Volume per atom and density of crystals of space group P4/mmm

The values of volume per atom and density in this table are calculated, not measured. They come from PBEsol+U runs in VASP for 8 crystals of space group P4/mmm. The mean atomic mass needs no calculation. The formula fixes it.

```
crystal    volume per atom (Å³)  density (g/cm³)  mean atomic mass (u)
TeSeO2                   20.771              4.8                    60
WMoO6                    13.682              5.7                    47
ScVSn2O6                 12.266              5.8                    43
TiAg2MoO6                11.747              6.4                    46
LuYAl2O6                  9.785              7.0                    41
ZnCdO2                   11.273              7.7                    52
AlRuBi2O6                11.338              9.4                    64
AlIrBi2O6                11.544             10.5                    73
```

Sorting by volume per atom roughly sorts by density in the opposite direction. The match is not exact. Compare AlIrBi2O6 with LuYAl2O6. The volume per atom of AlIrBi2O6 is larger, at 11.544 Å³ versus 9.785 Å³. Its density, at 10.5 g/cm³ versus 7.0 g/cm³, is higher all the same.

AlIrBi2O6 has the larger volume per atom, yet it is denser than LuYAl2O6. Its atoms are heavier on average, 73 u against 41 u. Density is mean atomic mass over volume per atom, so this accounts for the difference. The mean volume per atom is 10.889 Å³ for the 3 crystals that contain aluminium. It is 13.948 Å³ for the remaining ones.